Surface energy, ionisation energy, electron affinity and mean nearest-neighbour distance for a set of films with (001) faces that contain oxygen

The following 10 films with (001) faces that contain oxygen were calculated with PBEsol, using VASP. For each crystal the table shows the surface energy, ionisation energy, electron affinity and mean nearest-neighbour distance.

```
crystal        crystal structure    film  surface energy (J/m²)  ionisation energy (eV)  electron affinity (eV)  mean nearest-neighbour distance (Å)
SrO(001)               rock salt  10.3 Å                  0.571                    3.61                   1.100                                2.484
Ba2ZnO3(001)                C2/c   6.2 Å                  0.786                    4.08                   1.882                                2.133
Zn2Te3O8(001)               C2/c   5.8 Å                  0.424                    5.85                   2.543                                1.884
ZrO2(001)               I4_1/amd  10.7 Å                  1.215                    5.99                   2.826                                2.067
TaAlO4(001)                 C2/m  12.3 Å                  0.889                    6.89                   3.022                                1.867
HfTiO4(001)                 P2/c   7.6 Å                  1.210                    6.07                   3.775                                1.939
NbInO4(001)                 P2/c   7.7 Å                  1.323                    6.62                   4.048                                1.928
KBrO4(001)                I4_1/a   6.5 Å                  0.110                    7.60                   4.194                                1.832
BiVO4(001)                I4_1/a   5.8 Å                  0.383                    7.28                   4.648                                1.813
GeO2(001)                 rutile   8.7 Å                  2.142                    7.04                   6.435                                1.821
```

Sorting the table by mean nearest-neighbour distance does not bring the surface energy into any recognizable order. Although the mean nearest-neighbour distance of KBrO4(001) (1.832 Å) is close to that of GeO2(001) (1.821 Å), their surface energies differ clearly, at 0.110 J/m² and 2.142 J/m².